# Point defects in crystals that contain zirconium: density of states near the Fermi level and change in volume per atom

Calculations with LAK in VASP 6.6.1 gave the density of states near the Fermi level and change in volume per atom listed here. The table holds 7 point defects in crystals that contain zirconium.

```
crystal	crystal structure	defect	DOS within 0.4 eV of the Fermi level (states/eV per atom)	change in volume (%)
ZrGa3	I4/mmm	16.7% Al	0.28	-1.2
ZrTiSi4	F222	25% Hf	0.32	-0.6
Zr3Ti4N7	Immm	25% Sn	0.39	5.9
ZrMoN2	P-6m2	O-doped, cell of 36 atoms	0.43	0.3
Zr5HfN6	P-6m2	16.7% B	0.33	3.5
ZrN	NiAs type	25% Hf	0.27	-1.3
Zr2Hf3N5	R-3m	20% O	0.34	0.5
```

The largest change in volume per atom in the table belongs to Zr3Ti4N7 with 25% Sn. The smallest belongs to ZrN with 25% Hf. As a rule, a higher density of states near the Fermi level comes with a larger change in volume per atom. The rule is not strict. O-doped ZrMoN2 and Zr5HfN6 with 16.7% B are one exception. The density of states near the Fermi level of O-doped ZrMoN2 is higher (0.43 states/eV per atom against 0.33 states/eV per atom). But its change in volume per atom is smaller (0.3 % against 3.5 %).